# Calculated transverse speeds of sound for crystals of space group Pm-3m

For 14 crystals of space group Pm-3m, the transverse speeds of sound were computed at the SevenNet-l3i5 level in SevenNet and are listed here. The column for mean atomic mass came from the formula alone, not from the calculations.

| crystal | mean atomic mass (u) | transverse speed of sound (km/s) |
|---|---|---|
| Fe3NiO4 | 36.28 | 2.554 |
| FeNi3O4 | 36.99 | 3.834 |
| Zn3CuO4 | 40.46 | 2.849 |
| AlFe3C | 41.31 | 3.575 |
| Zn3CdO4 | 46.57 | 2.803 |
| Co4N | 49.95 | 2.408 |
| Zr3HfN4 | 63.52 | 3.736 |
| Zn3PbS4 | 66.45 | 2.343 |
| As | 74.92 | 2.666 |
| Hf3NbN4 | 85.55 | 2.865 |
| Sr3PbO | 97.21 | 1.865 |
| Pt4SeS3 | 119.43 | 1.435 |
| Sn3PbTe4 | 134.22 | 1.818 |
| SnPb3Te4 | 156.34 | 1.709 |

The mean atomic mass and the transverse speed of sound mostly moved in opposite directions: where the mean atomic mass was higher, the transverse speed of sound was usually lower. Comparing Zr3HfN4 with Fe3NiO4 gave an exception. Zr3HfN4 had a higher mean atomic mass, 63.52 u against 36.28 u, and still a transverse speed of sound that was higher, 3.736 km/s against 2.554 km/s. A similar mean atomic mass did not mean a similar transverse speed of sound: Fe3NiO4 had 36.28 u and 2.554 km/s, FeNi3O4 had 36.99 u and 3.834 km/s. The mean transverse speed of sound was 1.934 km/s among the 4 crystals that contain lead and 2.873 km/s among the rest.